Below are the density and volume per atom of 18 crystals that contain thallium. Each value was computed with r2SCAN in the unnamed code.

```
crystal       structure  density (g/cm³)  volume per atom (Å³)
InTlPb2I6          Amm2            5.905                  42.0
InTlTe2          I4/mcm            6.994                  34.1
Tl2CuAgTe4          I-4            6.789                  33.3
Ga2TlCuTe4        I-42m            5.808                  32.8
NaTlTe2           I-4m2            6.219                  32.2
KLi3Tl2I3Br3         Cm            4.781                  31.5
Cs3TlSn2Cl12      P-4m2            3.777                  30.9
CaTl          CsCl type            7.071                  28.7
Tl2SeS             Ima2            7.673                  28.1
Tl2TeS4            I4/m            5.642                  27.9
Tl3AsS3             R3m            6.724                  27.7
RbYb2TlSe2S2        R3m            6.490                  27.4
YbTlSeS             R3m            7.625                  26.6
VTl2CS            P-6m2            8.193                  20.4
MgTiTlAg          F-43m            8.332                  19.2
Ti12TlSnPb2       P-6m2            7.484                  18.2
CsTlOs4O12        I-4m2            8.297                  14.3
ZnGaTlO4            R3m            7.834                  12.2
```

With some exceptions, the crystals with higher densities are those with smaller volumes per atom. The tendency does not hold for InTlTe2 and Tl2TeS4. The density of InTlTe2, 6.994 g/cm³, is higher than that of Tl2TeS4, 5.642 g/cm³, but its volume per atom, 34.1 Å³, is larger than the 27.9 Å³ of Tl2TeS4. InTlTe2 has the larger volume per atom, yet it is denser than Tl2TeS4. The reason is the mean atomic mass: 143.6 u for InTlTe2 against 94.9 u for Tl2TeS4. Density is mean atomic mass divided by volume per atom, so the heavier atoms more than offset the extra volume. The tendency is also broken by InTlPb2I6 and Cs3TlSn2Cl12. Although the density of InTlPb2I6 is higher, at 5.905 g/cm³ against 3.777 g/cm³, its volume per atom of 42.0 Å³ is larger than the 30.9 Å³ of Cs3TlSn2Cl12. The higher density of InTlPb2I6 despite its larger volume per atom follows from its mean atomic mass of 149.5 u, against 70.3 u for Cs3TlSn2Cl12. Density equals mean atomic mass divided by volume per atom, and here the mass ratio exceeds the volume ratio.

Such calculations leave open whether all these crystals can be made. Several of them exist only on paper.